This table holds 8 crystals of the ReO3 type. For each one it gives the minimum direct gap and lattice parameter a, as calculated with AM05 in SIESTA 5.4.2.

| crystal | minimum direct gap (eV) | a (Å) |
|---|---|---|
| YF3 | 8.1 | 4.3494 |
| LaF3 | 7.1 | 4.6634 |
| LuF3 | 6.7 | 4.2771 |
| ScF3 | 6.7 | 4.0357 |
| InF3 | 3.8 | 4.1818 |
| ScCl3 | 3.1 | 4.9439 |
| ScBr3 | 2.4 | 5.2559 |
| Cu3N | 0.8 | 3.7859 |

We see no clear link between the minimum direct gap and the lattice parameter a in these data. In the series ScF3 6.7 eV, YF3 8.1 eV, LaF3 7.1 eV, one element moves down its group. The minimum direct gap does not change in one direction. The minimum direct gap is largest for YF3 (8.1 eV) and smallest for Cu3N (0.8 eV).